## Computed distance to the site's neighbours and change in volume per atom for point defects in crystals that contain silver

This table gives calculated distance to the site's neighbours and change in volume per atom for 6 point defects in crystals that contain silver. The calculations used PBE and were run in the unnamed plane-wave code.

| crystal | crystal structure | defect | mean distance to neighbours (Å) | change in volume (%) |
|---|---|---|---|---|
| LiAgCl2 | C2/m | Na-doped, cell of 32 atoms | 2.80 | 1.8 |
| CeZnAgAs2 | P3m1 | Al-doped, cell of 30 atoms | 2.59 | 0.5 |
| Ag2F | CdI2 type | 11.1% H | 2.34 | -0.9 |
| Ag8SnSe6 | Pmn2_1 | Co-doped, cell of 30 atoms | 2.42 | -2.0 |
| Ag | fcc | 3.7% Pd | 2.91 | -0.4 |
| TaAgS3 | Cmcm | 16.7% P | 2.52 | -0.8 |

Across the table, the distance to the site's neighbours is usually larger where the change in volume per atom is larger. Against this tendency, the distance to the site's neighbours of Na-doped LiAgCl2 is smaller than that of Ag with 3.7% Pd, 2.80 Å as opposed to 2.91 Å, even though Na-doped LiAgCl2 has the larger change in volume per atom of the two (1.8 % as opposed to -0.4 %).